Sheets that contain tungsten: layer spacing and minimum direct gap

We calculated the layer spacing and minimum direct gap of 8 sheets that contain tungsten with r2SCAN+rVV10 in VASP, and the results are listed below.

```
crystal	form	layer spacing (Å)	minimum direct gap (eV)
W2Te3S	2 layers	7.197	1.14
WMoTe3Se	2 layers	7.141	1.23
WTe2	4 layers	7.129	1.08
W2TeS3	2 layers	6.667	0.86
WSe2	2 layers	6.618	1.65
WMoSe2S2	2 layers	6.433	1.04
WSeS	3 layers	6.424	0.59
WS2	turned 180°, S over W	6.269	1.93
```

No crystal here goes above the minimum direct gap of WS2, which is 1.93 eV, or below that of WSeS, which is 0.59 eV. For these crystals, the minimum direct gap and the layer spacing appear to vary independently of each other.